**Computed maximum gap near the Fermi level, defect formation energy and maximum shift of a host atom for point defects in crystals that contain lithium**

The table holds 9 point defects in crystals that contain lithium. It lists their maximum gap near the Fermi level, defect formation energy and maximum shift of a host atom. The unnamed code was used to compute these with PBE.

```
crystal     crystal structure                                                                              defect  max. gap near the Fermi level (eV)  defect formation energy (eV)  max. shift of a host atom (Å)
Li3N                   P6/mmm  Li vacancy (2-fold site), +1% biaxial strain in the (0001) plane, cell of 31 atoms                                 1.0                           2.8                           0.06
LiNbO3                    R3c                                                 Nb-on-Li antisite, cell of 40 atoms                                 2.5                           2.5                           0.16
Li2MgMn3O8               R-3m                                                 Mg-on-Mn antisite, cell of 56 atoms                                 0.9                           1.0                           0.16
LiInSnO4               Pmc2_1                                                        Li vacancy, cell of 27 atoms                                 1.7                           4.7                           0.21
LiF                 rock salt                                                   Li interstitial, cell of 55 atoms                                 8.8                           4.8                           0.40
LiAuS                    Fddd                                                   Li interstitial, cell of 25 atoms                                 1.4                           0.2                           0.41
Li2TaNbO6                  R3                                                    H interstitial, cell of 41 atoms                                 3.4                           1.5                           0.47
Na2LiRh3O6               C2/m                                                        Na vacancy, cell of 35 atoms                                 1.2                           1.9                           0.57
SrLiN                P4_2/mmc                                                   Sr interstitial, cell of 25 atoms                                 0.3                           3.3                           1.29
```

The largest maximum shift of a host atom belongs to the Sr interstitial in SrLiN, with 1.29 Å. The smallest belongs to the Li vacancy in Li3N, with 0.06 Å. The maximum gap near the Fermi level does not follow the maximum shift of a host atom in any clear way here.

The defect energies use the pure elements as the source and sink of atoms. The defects are neutral.